This table gathers calculated density and volume per atom for 18 crystals of space group P4mm. The calculations were done in Quantum ESPRESSO 7.5 with LDA. The mean atomic mass in the table is not a result of the calculations. It follows directly from the formula.

```
crystal       density (g/cm³)  mean atomic mass (u)  volume per atom (Å³)
AgAu3PtIr              19.154                 181.0                  15.7
Ag2Au3Pt               17.314                 167.0                  16.0
TaAlCoIr               14.436                 114.8                  13.2
TiAlIrRu               11.324                  92.0                  13.5
TaAlCoRu               11.484                  92.0                  13.3
Fe3Ni3Pt2              13.063                  91.7                  11.7
Ta2CrRuN2              13.576                  90.5                  11.1
Cr2Au6BrClO8            8.322                  85.0                  17.0
ZrRu2MoN2               9.431                  69.6                  12.2
YBiCl2O2                6.658                  66.8                  16.7
Cr2Ag6BrClO8            6.171                  55.3                  14.9
Nb2Cr2CN                8.027                  52.6                  10.9
Sr2H2BrCl               4.269                  48.8                  19.0
BaYFeCuO5               6.584                  47.3                  11.9
Sr2ZrTiO6               5.368                  41.0                  12.7
MoTeO6                  4.751                  39.9                  14.0
CaTiO3                  4.026                  27.2                  11.2
MgTiO3                  3.399                  24.0                  11.7
```

The density spans from 3.399 g/cm³ for MgTiO3 to 19.154 g/cm³ for AgAu3PtIr. The density and the mean atomic mass mostly rise together here. The tendency does not hold everywhere. Compare Ta2CrRuN2 and TiAlIrRu: the density is 13.576 g/cm³ for Ta2CrRuN2 and 11.324 g/cm³ for TiAlIrRu, while the mean atomic mass is 90.5 u for Ta2CrRuN2 and 92.0 u for TiAlIrRu, so the mean atomic mass of Ta2CrRuN2 is lower. Although the atoms of TiAlIrRu are heavier, it is the less dense of the two because they take up more room, with a volume per atom of 13.5 Å³ against 11.1 Å³ for Ta2CrRuN2. Density is the mean atomic mass divided by the volume per atom, so the extra room outweighs the extra mass. Likewise, Sr2ZrTiO6 has a higher density than Sr2H2BrCl (5.368 g/cm³ and 4.269 g/cm³, respectively), while its mean atomic mass is lower (41.0 u against 48.8 u). The lower density of Sr2H2BrCl compared with Sr2ZrTiO6 comes from the space its atoms occupy. Its volume per atom is 19.0 Å³, against 12.7 Å³ for Sr2ZrTiO6, and since density is the mean atomic mass over the volume per atom, this outweighs the heavier atoms of Sr2H2BrCl. If we split the table, the 3 crystals that contain platinum come to a mean density of 16.510 g/cm³, compared with 7.855 g/cm³ for the others. The volumes from LDA usually come out slightly smaller than measured ones, so the corresponding densities are slightly too high.